Calculations with HSE06 in the unnamed plane-wave code gave the formation energy and mean nearest-neighbour distance of 14 crystals that contain arsenic. The table shows the results.

```
crystal	structure	formation energy (eV/atom)	mean nearest-neighbour distance (Å)
Al4SbAs3	Pm-3m	-0.15	2.6909
Al4Sb3As	Pm-3m	-0.01	2.8041
In6Sb3As2P	Cm	-0.25	2.6675
Al2AsP	P-6m2	-0.37	2.5560
In2BAsP2	Cm	-0.10	2.2068
AlAs	NiAs type	-0.33	2.6214
Al2AsP	P-3m1	-0.37	2.5562
In4AsP3	R3m	-0.34	2.5650
Al6SbAsP4	C222	-0.61	2.4128
AlInSbAs	P3m1	-0.34	2.5640
AlAs	Cmcm	-0.28	2.6216
TiVAs	P4/nmm	-0.55	2.5213
Al2SbAs	P4/mmm	-0.06	2.7471
In6SbAsP4	C222	-0.30	2.5951
```

In this table, the mean nearest-neighbour distance of Al4Sb3As is the largest, at 2.8041 Å. That of In2BAsP2 is the smallest, at 2.2068 Å. Crystals with a larger mean nearest-neighbour distance mostly have a higher formation energy as well. In4AsP3 and In2BAsP2 break the pattern. The mean nearest-neighbour distance is 2.5650 Å for In4AsP3 and 2.2068 Å for In2BAsP2. The formation energy is -0.34 eV/atom for In4AsP3 and -0.10 eV/atom for In2BAsP2, so that of In4AsP3 is lower.

Whether every crystal here can be made is not shown by these calculations. Some have only been described on paper.